Results for the minimum direct gap, ionisation energy and electron affinity of films with (110) faces

For 11 films with (110) faces, the minimum direct gap, ionisation energy and electron affinity were computed at the r2SCAN level with VASP. The values are given in the table.

| crystal | crystal structure | film | minimum direct gap (eV) | ionisation energy (eV) | electron affinity (eV) |
|---|---|---|---|---|---|
| TlCuSe2(110) | I-42d | 6.2 Å | 0.318 | 5.08 | 4.8 |
| InN(110) | zinc blende | 5.4 Å | 0.884 | 5.27 | 4.5 |
| Ge(110) | Ia-3 | 4.9 Å, H-capped | 1.781 | 5.01 | 3.3 |
| Cd3SeS2(110) | Cmc2_1 | 12.6 Å | 1.958 | 6.25 | 4.3 |
| Cs2PtBr6(110) | Fm-3m | 3.9 Å | 2.121 | 6.52 | 4.4 |
| CuSi2N3(110) | Cmc2_1 | 9.5 Å | 2.353 | 4.59 | 2.2 |
| ZnSe(110) | zinc blende | 6.0 Å | 2.453 | 5.94 | 3.5 |
| Na2Se(110) | antifluorite | 14.5 Å | 2.642 | 4.80 | 2.2 |
| Si3Ge(110) | Pmma | 4.1 Å, H-capped | 3.205 | 5.91 | 3.0 |
| ZrSiO4(110) | I4_1/amd | 7.0 Å | 4.740 | 8.10 | 3.5 |
| SiO2(110) | C222_1 | 4.4 Å | 6.404 | 8.77 | 2.4 |

A mean electron affinity of 2.8 eV was found for the 4 crystals that contain silicon, and one of 3.9 eV for the rest. Crystals with a larger minimum direct gap mostly showed a smaller electron affinity. The tendency did not hold for ZrSiO4(110) compared with CuSi2N3(110): with a larger minimum direct gap (4.740 eV against 2.353 eV), ZrSiO4(110) had a larger electron affinity, 3.5 eV against 2.2 eV.